**Volume per atom, density, band gap and formation energy across crystals that contain tin**

Using the unnamed code and r2SCAN+rVV10, the volume per atom, density, band gap and formation energy were calculated for 6 crystals that contain tin, as listed in the table below.

| crystal | structure | volume per atom (Å³) | density (g/cm³) | band gap (eV) | formation energy (eV/atom) |
|---|---|---|---|---|---|
| Sr2TiSnO6 | Fm-3m | 12.55 | 5.8 | 3.608 | -3.03 |
| ZrTiSn2O6 | R3m | 13.43 | 5.8 | 2.319 | -2.61 |
| SnSiO4 | P2 | 14.16 | 4.1 | 3.262 | -2.26 |
| GeSnCO | P3m1 | 15.24 | 6.0 | 0.000 | 0.12 |
| AuPdSn6Bi2 | C2 | 25.48 | 9.3 | 0.000 | -0.07 |
| CdSnSe2 | P-6m2 | 33.93 | 4.8 | 0.000 | -0.33 |

As a rule, the band gap goes down as the volume per atom goes up, though not in every case. SnSiO4 and ZrTiSn2O6 go against this: SnSiO4 has a volume per atom of 14.16 Å³ and ZrTiSn2O6 one of 13.43 Å³, but the band gap is 3.262 eV for SnSiO4 and 2.319 eV for ZrTiSn2O6, so that of SnSiO4 is larger. The largest volume per atom belongs to CdSnSe2, and the smallest to Sr2TiSnO6.